The values below are calculated with PBEsol in VASP and cover the Grüneisen parameter and maximum zone-centre phonon frequency without LO shift of 6 crystals of space group P4/nmm that contain selenium.

| crystal | Grüneisen parameter at 300 K | max. phonon at Γ, no LO shift (cm⁻¹) |
|---|---|---|
| HfSnSe | 1.863 | 226.7 |
| ZrSiSe | 1.462 | 337.0 |
| CsLiSe | 1.320 | 346.6 |
| RbLiSe | 1.354 | 357.6 |
| HfSiSe | 1.538 | 335.3 |
| KLiSe | 1.364 | 370.2 |

Of all crystals listed, KLiSe shows the highest maximum zone-centre phonon frequency without LO shift, at 370.2 cm⁻¹, while HfSnSe shows the lowest, at 226.7 cm⁻¹. A larger Grüneisen parameter largely goes together with a lower maximum zone-centre phonon frequency without LO shift, though not for every pair of crystals. Compared with CsLiSe, KLiSe has a larger Grüneisen parameter (1.364 against 1.320) but a higher maximum zone-centre phonon frequency without LO shift (370.2 cm⁻¹ against 346.6 cm⁻¹), contrary to the trend. For the 3 crystals that contain lithium, we find a mean maximum zone-centre phonon frequency without LO shift of 358.1 cm⁻¹. The remaining crystals average 299.7 cm⁻¹. Moving one element down its group gives the series KLiSe 370.2 cm⁻¹, RbLiSe 357.6 cm⁻¹, CsLiSe 346.6 cm⁻¹, and the maximum zone-centre phonon frequency without LO shift drops at each step.